## Volume per atom, density and maximum zone-centre phonon frequency without LO shift for a set of crystals of space group Cm

For 8 crystals of space group Cm, the volume per atom, density and maximum zone-centre phonon frequency without LO shift given here were calculated with PBEsol, using VASP. The mean atomic mass is included for comparison. It follows from the formula and was not calculated.

```
crystal      volume per atom (Å³)  mean atomic mass (u)  density (g/cm³)  max. phonon at Γ, no LO shift (cm⁻¹)
TaNbBi2                    22.349                172.95             12.9                                216.22
Al2CdSnSb4                 31.677                 96.52              5.1                                308.52
Al2In3SbAs4                27.158                 81.99              5.0                                340.57
MgZn2CdS4                  21.399                 49.46              3.8                                361.27
Al3Ga2As3P2                21.772                 50.71              3.9                                420.60
HfSiC2                     12.964                 57.65              7.4                                852.35
NbIn2SbO8                  14.252                 47.69              5.6                                891.24
Sc2TiSnO7                  13.718                 33.50              4.1                                925.14
```

The volume per atom ranges from 12.964 Å³ for HfSiC2 to 31.677 Å³ for Al2CdSnSb4. In general, the maximum zone-centre phonon frequency without LO shift tends to be lower where the volume per atom is larger, though not in every case. For Al2CdSnSb4 (volume per atom 31.677 Å³, maximum zone-centre phonon frequency without LO shift 308.52 cm⁻¹) and TaNbBi2 (volume per atom 22.349 Å³, maximum zone-centre phonon frequency without LO shift 216.22 cm⁻¹), the tendency fails: the larger volume per atom belongs to Al2CdSnSb4, yet its maximum zone-centre phonon frequency without LO shift is higher.